Calculated Fermi velocity and mean nearest-neighbour distance for a set of crystals of three elements

The table lists 7 crystals of three elements. For each, the Fermi velocity and mean nearest-neighbour distance come from TPSS calculations run in VASP.

| crystal | mean Fermi velocity (×10⁵ m/s) | mean nearest-neighbour distance (Å) |
|---|---|---|
| MgAgSn (half-Heusler) | 10.016 | 2.8148 |
| TaCo2Ir (P4/mmm) | 3.242 | 2.6263 |
| AlGaRu2 (Heusler) | 4.982 | 2.5963 |
| RbIrS2 (R-3m) | 2.397 | 2.5920 |
| VBeFe2 (Heusler) | 2.401 | 2.3620 |
| TaNbC2 (P4/mmm) | 8.564 | 2.2453 |
| B2SbN (R3m) | 4.588 | 1.7867 |

Of the crystals in the table, MgAgSn has the largest mean nearest-neighbour distance, 2.8148 Å, and B2SbN the smallest mean nearest-neighbour distance, 1.7867 Å. Across these crystals, the Fermi velocity says little about the mean nearest-neighbour distance.